## The band gap and mean nearest-neighbour distance of crystals of space group P-43m that contain phosphorus

Here I collect 14 crystals of space group P-43m that contain phosphorus together with their band gap and mean nearest-neighbour distance. All values come from my own r2SCAN calculations in VASP.

| crystal | band gap (eV) | mean nearest-neighbour distance (Å) |
|---|---|---|
| Hg3Sb2P4 | 0.00 | 2.689 |
| In4BiP3 | 0.00 | 2.626 |
| Mg3SbAsP4 | 0.00 | 2.551 |
| Sn3P4 | 1.12 | 2.544 |
| Ga4Sb3P | 0.20 | 2.510 |
| Cu3Sb2P4 | 0.00 | 2.491 |
| Zn3As2P4 | 0.00 | 2.457 |
| GaIn3P4 | 1.23 | 2.452 |
| Ga4BiP3 | 0.30 | 2.433 |
| Al4AsP3 | 1.62 | 2.385 |
| Ga4AsP3 | 1.57 | 2.376 |
| Cu3PSe4 | 0.00 | 2.349 |
| Al3BP4 | 1.33 | 2.171 |
| B4PN3 | 2.14 | 1.666 |

I would single out Ga4AsP3 and Cu3PSe4: close in mean nearest-neighbour distance (2.376 Å, 2.349 Å), clearly apart in band gap (1.57 eV, 0.00 eV). If I compare two crystals from the table, the one with the larger mean nearest-neighbour distance more often than not has the smaller band gap. I would point to Sn3P4 and Cu3PSe4 as a case that goes against this. Although Sn3P4 has the larger mean nearest-neighbour distance (2.544 Å, compared with 2.349 Å), its band gap (1.12 eV) is larger than that of Cu3PSe4 (0.00 eV). The mean band gap is 0.05 eV for the 4 crystals that contain antimony and 0.93 eV for all others.